# Maximum shift of a host atom and defect formation energy for a set of tellurium vacancies in crystals that contain tellurium

Listed below are 16 tellurium vacancies in crystals that contain tellurium with their maximum shift of a host atom and defect formation energy. The values were calculated in Quantum ESPRESSO 7.5 at the PBEsol level.

```
crystal       crystal structure                                             defect  max. shift of a host atom (Å)  defect formation energy (eV)
Li3TlTe3                  Pm-3m                       Te vacancy, cell of 27 atoms                           0.29                          -0.2
CdTe                   wurtzite                       Te vacancy, cell of 35 atoms                           1.31                           1.7
MgPbTeSe                    R3m                       Te vacancy, cell of 27 atoms                           0.39                           1.8
Pb3TeSe2                   P2/m                       Te vacancy, cell of 23 atoms                           0.19                           1.8
WTeSe                         –                Te vacancy, sheet, cell of 35 atoms                           0.22                           1.9
Na4Ag4Te2SeS               I4mm                       Te vacancy, cell of 23 atoms                           0.27                           1.9
InTe                          –                Te vacancy, sheet, cell of 35 atoms                           0.48                           2.0
Cd2TeSe                     R3m                       Te vacancy, cell of 27 atoms                           0.79                           2.0
ZrHfTe2Se2                 P2/m                       Te vacancy, cell of 23 atoms                           0.35                           2.3
PtTe                       R-3m                       Te vacancy, cell of 27 atoms                           0.23                           2.4
Zn2TeS                     P3m1         Te vacancy (site 3 of 3), cell of 35 atoms                           0.67                           2.4
NbRe3Te4S4                  R3m        Te vacancy (next to 3 Re), cell of 23 atoms                           0.07                           2.7
Zn6Te5Se                   P31m         Te vacancy (site 1 of 2), cell of 35 atoms                           0.75                           3.1
Nb5Te4                     I4/m                       Te vacancy, cell of 26 atoms                           0.14                           3.2
Sc2GeTe3Se                    –  Te vacancy (site 2 of 3), sheet, cell of 27 atoms                           0.11                           3.4
MgMnTe2                    P3m1         Te vacancy (site 6 of 6), cell of 35 atoms                           0.78                           3.6
```

The defect formation energies did not follow the maximum shifts of a host atom in any clear way. No crystal in the table had a maximum shift of a host atom above that of the Te vacancy in CdTe, which was 1.31 Å, or below that of the Te vacancy in NbRe3Te4S4, which was 0.07 Å. The Te vacancy in Cd2TeSe and the Te vacancy in MgMnTe2 had nearly the same maximum shift of a host atom, 0.79 Å and 0.78 Å, but clearly different defect formation energies, 2.0 eV and 3.6 eV.